Calculated maximum atomic spin moment, mean nearest-neighbour distance, degree of spin polarisation near the Fermi level and density of states near the Fermi level of crystals that contain manganese

The table lists 12 crystals that contain manganese with their maximum atomic spin moment, mean nearest-neighbour distance, degree of spin polarisation near the Fermi level and density of states near the Fermi level. All values were calculated with PBE in GPAW.

```
crystal     structure  max. spin moment of an atom (μB)  mean nearest-neighbour distance (Å)  degree of spin polarisation (%)  DOS within 0.2 eV of the Fermi level (states/eV per atom)
MnGa2Mo        P2_1/m                               2.5                               2.5856                             7.31                                                       0.58
MnPd3      Cu3Au type                               3.8                               2.7733                            13.21                                                       0.97
MnPd2Sb       Heusler                               3.9                               2.8024                            16.13                                                       0.42
Ti3Mn3Sn2       P-6m2                               1.9                               2.7010                            23.50                                                       1.04
Mn3CoTe4        P-3m1                               3.6                               2.7486                            23.73                                                       0.78
Mn3GaN          Pm-3m                               1.0                               2.0490                            29.71                                                       0.71
MnGaNiPt        F-43m                               3.5                               2.6168                            29.99                                                       0.62
MnCoPdPt         Pmmm                               3.5                               2.6890                            32.51                                                       1.12
Mn3GaC          Pm-3m                               1.4                               2.0669                            39.39                                                       0.76
LaMnCu           Imma                               3.0                               2.8800                            39.79                                                       1.26
MnNi2Pt          C2/m                               3.3                               2.5877                            47.37                                                       1.15
MnFe2Ge       Heusler                               2.5                               2.4693                            94.05                                                       1.03
```

In general, a larger maximum atomic spin moment goes with a larger mean nearest-neighbour distance. An exception to the trend: Mn3CoTe4 has a larger maximum atomic spin moment than LaMnCu (3.6 μB against 3.0 μB), but a smaller mean nearest-neighbour distance (2.7486 Å against 2.8800 Å). MnNi2Pt and Ti3Mn3Sn2 also break the trend. MnNi2Pt has the larger maximum atomic spin moment (3.3 μB against 1.9 μB), but its mean nearest-neighbour distance is smaller (2.5877 Å against 2.7010 Å). At the top of the range in mean nearest-neighbour distance is LaMnCu, with 2.8800 Å. At the bottom is Mn3GaN, with 2.0490 Å.